The table below gives the ionisation energy, band gap and electron affinity of 13 sheets that contain bromine, as calculated with HSE06@PBE in GPAW 26.7.0. All structures used here were first relaxed with PBE+D3(BJ).

```
crystal          form  ionisation energy (eV)  band gap (eV)  electron affinity (eV)
MgBr2        3 layers                     8.1          5.801                    2.31
InBr3    single layer                     8.1          4.027                    4.06
MgZnBr4      3 layers                     7.9          4.621                    3.32
ZnCdBr4  single layer                     7.9          4.465                    3.39
CdHgBr4  single layer                     7.8          3.313                    4.47
AlBr3        2 layers                     7.8          5.019                    2.76
ZnGeBr6  single layer                     7.8          2.479                    5.27
BiBr3    single layer                     7.7          3.757                    3.95
LiBiBr4  single layer                     7.5          3.338                    4.20
HfBrN        3 layers                     6.8          3.331                    3.45
NbIBrO       2 layers                     5.8          1.605                    4.20
AuBr         2 layers                     5.8          2.511                    3.25
Nb3Br8       2 layers                     4.3          0.303                    4.01
```

The band gap generally decreases as the electron affinity increases. Where the electron affinity is larger, the band gap is for the most part smaller. An exception is found in InBr3 and AuBr. The electron affinity of InBr3 is larger (4.06 eV against 3.25 eV), but its band gap, at 4.027 eV, is larger than that of AuBr, at 2.511 eV. CdHgBr4 and Nb3Br8 also run counter to the general trend: with 4.47 eV against 4.01 eV, CdHgBr4 has the larger electron affinity, while its band gap (3.313 eV) is larger than that of Nb3Br8 (0.303 eV). Of the crystals in the table, ZnGeBr6 has the largest electron affinity, at 5.27 eV, and MgBr2 the smallest, at 2.31 eV.